Computed effective electron mass and band gap for a set of crystals of four elements

The table below lists the effective electron mass and band gap of 9 crystals of four elements, calculated with MS2 in VASP. The geometries used here were obtained from an earlier relaxation with LDA. The mean atomic mass in the table is not a calculated result but follows directly from the chemical formula.

```
crystal      structure  electron mass (mₑ)  mean atomic mass (u)  band gap (eV)
CsPbBr2Cl       P4/mmm                0.19                107.07            1.5
Sc2GaInO6        P-3m1                0.30                 37.04            2.6
Zn2Cd2SeS3        Pmm2                0.16                 66.34            1.6
Cs2CdSe2O6        R-3m                0.67                 57.47            4.4
Cd2Hg2SeS3        Pmm2                0.05                100.14            0.3
Ga3In2As3P2        R3m                0.07                 72.55            1.0
Be2Cd2SeS3        Pmm2                0.24                 52.25            1.9
BaHf2PbO6       P4/mmm                0.77                 79.75            3.7
Mg2Cd2SeS3        Pmm2                0.22                 56.07            2.2
```

On the whole, the band gap tends to rise with the effective electron mass. For CsPbBr2Cl and Zn2Cd2SeS3 the pattern is reversed: CsPbBr2Cl has the larger effective electron mass (0.19 mₑ vs 0.16 mₑ) but the smaller band gap (1.5 eV vs 1.6 eV). Of the crystals listed, BaHf2PbO6 has the largest effective electron mass (0.77 mₑ) and Cd2Hg2SeS3 the smallest (0.05 mₑ).